Data: defect formation energy, outward shift of the neighbours and maximum shift of a host atom of ruthenium vacancies

For each of 14 ruthenium vacancies, the table gives defect formation energy, outward shift of the neighbours and maximum shift of a host atom. These are r2SCAN results obtained with VASP 6.6.1.

```
crystal      crystal structure                                                defect  defect formation energy (eV)  mean outward shift of neighbours (Å)  max. shift of a host atom (Å)
NbRuO4                    Cmmm                          Ru vacancy, cell of 23 atoms                          1.58                                  0.20                            0.3
Ru3WO8                    Pmmm            Ru vacancy (site 1 of 3), cell of 23 atoms                          3.53                                  0.23                            0.3
Ni3PdRu4Si4                 Pm            Ru vacancy (site 1 of 4), cell of 23 atoms                          1.18                                 -0.04                            0.3
TiRuO4                 P-42_1m                          Ru vacancy, cell of 23 atoms                          4.98                                  0.13                            0.2
BaNiRuAs2                I-4m2                          Ru vacancy, cell of 24 atoms                          0.59                                 -0.17                            0.2
NbAlCuRu                  Pmmm                          Ru vacancy, cell of 31 atoms                          1.91                                 -0.07                            0.1
RuReB4                   P-6m2                          Ru vacancy, cell of 23 atoms                          4.09                                 -0.04                            0.1
PtRu2                      R32  Ru vacancy (next to 4 Pt and 8 Ru), cell of 23 atoms                          1.54                                 -0.02                            0.1
RuS2                      Pa-3                          Ru vacancy, cell of 23 atoms                          3.70                                  0.06                            0.1
Al6Cu2Ru                 P-3m1                          Ru vacancy, cell of 35 atoms                          1.52                                  0.01                            0.1
V2RuMo                 Heusler                          Ru vacancy, cell of 31 atoms                          4.00                                 -0.04                            0.0
TaRu3               Cu3Au type                          Ru vacancy, cell of 31 atoms                          2.19                                 -0.02                            0.0
AlRu                 CsCl type                          Ru vacancy, cell of 31 atoms                          0.25                                  0.02                            0.0
GaRu                 CsCl type                          Ru vacancy, cell of 31 atoms                          0.62                                 -0.01                            0.0
```

Outward shift of the neighbours: maximum 0.23 Å (the Ru vacancy in Ru3WO8), minimum -0.17 Å (the Ru vacancy in BaNiRuAs2). The data show no clear dependence of outward shift of the neighbours on maximum shift of a host atom.

The energies given are for neutral defects, with the pure elements as the source and sink of exchanged atoms.